**Point defects in crystals that contain hydrogen compared by maximum gap near the Fermi level and maximum atomic spin moment**

What follows is a table of 6 point defects in crystals that contain hydrogen, each given with its maximum gap near the Fermi level and maximum atomic spin moment. None of these figures was measured: they come from calculations with r2SCAN, carried out in the unnamed plane-wave code. The geometries were not optimised in these calculations but taken from an earlier relaxation with PBE.

\begin{tabular}{lrrrr}
\hline
crystal & crystal structure & defect & max. gap near the Fermi level (eV) & max. spin moment of an atom (μB) \\
\hline
RbNaH2O2 & Pm & P-doped, +1\% biaxial strain in the (001) plane, cell of 36 atoms & 1.464 & 0.08 \\
Y2P3H6F3 & P321 & F vacancy, cell of 41 atoms & 1.745 & 0.06 \\
AgHF2 & R-3m & Ag vacancy, cell of 51 atoms & 2.374 & 0.08 \\
Al2P3H3O9 & P6\_3/m & Cl-doped, cell of 34 atoms & 2.456 & 0.14 \\
KNaH2S2 & Pm & H vacancy (site 2 of 2), cell of 35 atoms & 2.772 & 0.66 \\
Sc2P3H3O9 & P6\_3/m & Sc vacancy, cell of 33 atoms & 4.487 & 0.45 \\
\hline
\end{tabular}

The spread in maximum atomic spin moment is bounded by the F vacancy in Y2P3H6F3, at 0.06 μB, and the H vacancy in KNaH2S2, at 0.66 μB. There is a general tendency for the maximum atomic spin moment to be larger where the maximum gap near the Fermi level is larger. The trend fails for the F vacancy in Y2P3H6F3 against P-doped RbNaH2O2: the F vacancy in Y2P3H6F3 leads in maximum gap near the Fermi level (1.745 eV against 1.464 eV), but its maximum atomic spin moment is smaller (0.06 μB against 0.08 μB).